Mean nearest-neighbour distance and density of crystals that contain germanium

Table entries give the mean nearest-neighbour distance and density for 16 crystals that contain germanium. These values come from SevenNet-l3i5 calculations carried out in SevenNet. Unlike the other columns, the mean atomic mass comes from the formula alone. These calculations say nothing about whether every crystal listed can be made. Some of the crystals exist only on paper.

```
crystal             mean nearest-neighbour distance (Å)  mean atomic mass (u)  density (g/cm³)
Pd4Pt2Si2Ge (Amm2)                                2.469                   105           11.594
W2MoSi3Ge3 (Cm)                                   2.641                    85            9.697
NdFeCoGe2 (I-4m2)                                 2.513                    81            8.008
NiPdGe (P-62m)                                    2.457                    79            9.497
Ni2Pd2SiGe (P-6)                                  2.405                    72            8.992
NiPdSiGe (Pmn2_1)                                 2.402                    66            7.674
NbGaGeC (R3m)                                     2.124                    62            5.919
Co4SiGe3 (R3)                                     2.353                    60            8.278
Si2Ge3 (R3m)                                      2.427                    55            4.088
Hf2SiGe3N8 (R-3m)                                 1.995                    51            7.600
CsRbGeF6 (F-43m)                                  2.141                    45            3.720
Sc2GeS4 (I-4m2)                                   2.568                    42            3.333
TiGe2SnO6 (Amm2)                                  1.917                    41            5.012
Si11Ge3 (Imm2)                                    2.385                    38            2.964
Zr2SiGeO8 (Imm2)                                  1.877                    34            5.124
Sc2SiGeO7 (Cm)                                    1.763                    28            3.707
```

Crystals with a larger mean nearest-neighbour distance tend to have a higher mean atomic mass as well. The tendency does not hold for Sc2GeS4 and NiPdSiGe. Of the two, Sc2GeS4 has the larger mean nearest-neighbour distance, at 2.568 Å compared with 2.402 Å. Its mean atomic mass, however, is lower: 42 u compared with 66 u. Si11Ge3 and Hf2SiGe3N8 form a second exception. Si11Ge3 has the larger mean nearest-neighbour distance of the two, at 2.385 Å against 1.995 Å. Its mean atomic mass, however, is lower than that of Hf2SiGe3N8, at 38 u against 51 u.